### Crystals of three elements and their density, volume per atom and formation energy

For this table we took 18 crystals of three elements and ran rev-vdW-DF2 calculations in VASP 6.6.1 to get their density, volume per atom and formation energy. We did not compute the mean atomic mass. We just read it off the chemical formula.

| crystal | structure | mean atomic mass (u) | density (g/cm³) | volume per atom (Å³) | formation energy (eV/atom) |
|---|---|---|---|---|---|
| Pb2SeS | P4mm | 131.36 | 7.800 | 27.966 | −0.605 |
| CrNi2Se4 | P-42m | 69.32 | 5.446 | 21.139 | −0.310 |
| Zr4C3N | Pm-3m | 51.87 | 6.779 | 12.705 | −1.269 |
| Zn3HgTe4 | R3m | 113.39 | 6.159 | 30.574 | −0.318 |
| Mo4Te7S | Cm | 109.09 | 7.396 | 24.491 | −0.335 |
| LiSi4Sn2 | Amm2 | 50.96 | 4.040 | 20.942 | 0.216 |
| Ba2Cu2O3 | C2/m | 64.25 | 5.075 | 21.022 | −1.844 |
| CuBiO2 | Pma2 | 76.13 | 7.588 | 16.661 | −0.827 |
| NbW3Te8 | Pm | 138.77 | 8.966 | 25.700 | −0.166 |
| Zn3GeO4 | R3m | 41.60 | 5.494 | 12.572 | −1.402 |
| In2SbBr | P-6m2 | 107.83 | 5.245 | 34.137 | −0.228 |
| Tl2HgC2 | P-3m1 | 126.67 | 11.183 | 18.810 | 1.655 |
| WSbI | P-6m2 | 144.17 | 9.932 | 24.103 | 0.455 |
| Sn2Bi2Te5 | R3m | 143.71 | 6.930 | 34.435 | −0.239 |
| CrPI | P-6m2 | 69.96 | 4.822 | 24.092 | −0.090 |
| NbSn3S8 | Pm | 58.79 | 4.321 | 22.594 | −0.644 |
| LaNi2Si2 | I4/mmm | 62.49 | 6.388 | 16.245 | −0.791 |
| ZrTiSe4 | P2/m | 75.83 | 5.420 | 23.234 | −1.242 |

The largest volume per atom in the table belonged to Sn2Bi2Te5 (34.435 Å³), and the smallest volume per atom belonged to Zn3GeO4 (12.572 Å³). When we lined up mean atomic mass against volume per atom, the crystals with a higher mean atomic mass mostly had a larger volume per atom too, though not in every case. An exception we marked was Tl2HgC2. Its mean atomic mass of 126.67 u was higher than the 69.96 u of CrPI, but its volume per atom of 18.810 Å³ came out smaller than the 24.092 Å³ of CrPI. For WSbI and Sn2Bi2Te5 the mean atomic mass was practically the same (144.17 u and 143.71 u), while the volume per atom was not, with 24.103 Å³ for WSbI and 34.435 Å³ for Sn2Bi2Te5. Among the 4 crystals that contain tellurium, the average volume per atom was 28.800 Å³, against 21.159 Å³ among all the others.